We calculated the elastic constant C33, longitudinal speed of sound and minimum optical phonon frequency of 11 crystals of space group R3m with MACE-MPA-0. The calculations used MACE 0.3.16. The table gives the results.

| crystal | C33 (GPa) | longitudinal speed of sound (km/s) | min. optical phonon at Γ (cm⁻¹) |
|---|---|---|---|
| Ge2Sn5Pb3 | 54.7 | 2.7 | 16.1 |
| Zn4CdTeS4 | 112.3 | 4.3 | 30.6 |
| In5SbAs4 | 85.0 | 3.7 | 26.6 |
| K4ZnAsP | 34.0 | 3.4 | 44.6 |
| GaIn3Sb4 | 80.7 | 3.5 | 29.4 |
| TiWSiC | 263.6 | 5.7 | 134.0 |
| Sc3ZnGaCdO8 | 246.2 | 6.8 | 98.5 |
| Hg4Te2SeS | 68.9 | 2.8 | 20.4 |
| Ni2PdPt | 306.7 | 4.8 | 63.5 |
| InBSbAs | 101.0 | 3.9 | 58.0 |
| Al5P4N | 200.1 | 8.0 | 72.4 |

Crystals with a higher longitudinal speed of sound tend to have a higher minimum optical phonon frequency. Compare In5SbAs4 with K4ZnAsP. The longitudinal speed of sound of In5SbAs4 is higher, at 3.7 km/s against 3.4 km/s. But its minimum optical phonon frequency is lower, at 26.6 cm⁻¹ against 44.6 cm⁻¹. Another exception involves Al5P4N and TiWSiC. Al5P4N has the higher longitudinal speed of sound, with 8.0 km/s compared with 5.7 km/s for TiWSiC. Even so, its minimum optical phonon frequency of 72.4 cm⁻¹ is lower than the 134.0 cm⁻¹ of TiWSiC.